# A comparison of volumes per atom among crystals that contain antimony

For 11 crystals that contain antimony, the volumes per atom were calculated with PBEsol+D3 using SIESTA, and the results are collected in the following table. The column for the mean atomic mass requires no calculation, as its values are determined by the chemical formula alone.

```
crystal,mean atomic mass (u),volume per atom (Å³)
Al6SbAs3N2 (P3m1),45,19.07
Ga6SbAs3N2 (P3m1),66,19.62
Ga3SbP2 (I-4m2),65,22.73
Ga4SbAsP2 (R3m),67,22.76
Sb2S3 (R-3m),68,23.01
Sb4SeS5 (Cm),73,23.56
In6SbAs3N2 (P3m1),89,24.50
In2SbP (P-4m2),96,29.59
GaInSb2 (P-4m2),107,31.48
GaInSb2 (Ima2),107,31.51
BiSbTe3 (P3m1),143,32.31
```

Sorting the crystals by volume per atom reveals a general tendency for the mean atomic mass to be higher where the volume per atom is larger. A counterexample is provided by Ga3SbP2, whose volume per atom of 22.73 Å³ is larger than the 19.62 Å³ of Ga6SbAs3N2, while its mean atomic mass of 65 u is lower than that of Ga6SbAs3N2, which is 66 u.

At 32.31 Å³, the volume per atom of BiSbTe3 is largest among these crystals, and at 19.07 Å³, that of Al6SbAs3N2 is smallest. The 4 crystals that contain arsenic have a mean volume per atom of 21.49 Å³, while the mean for the remaining crystals is 27.74 Å³. The volume per atom increases monotonically along Al6SbAs3N2 19.07 Å³, Ga6SbAs3N2 19.62 Å³, In6SbAs3N2 24.50 Å³, in which one element is replaced by the next heavier member of its group.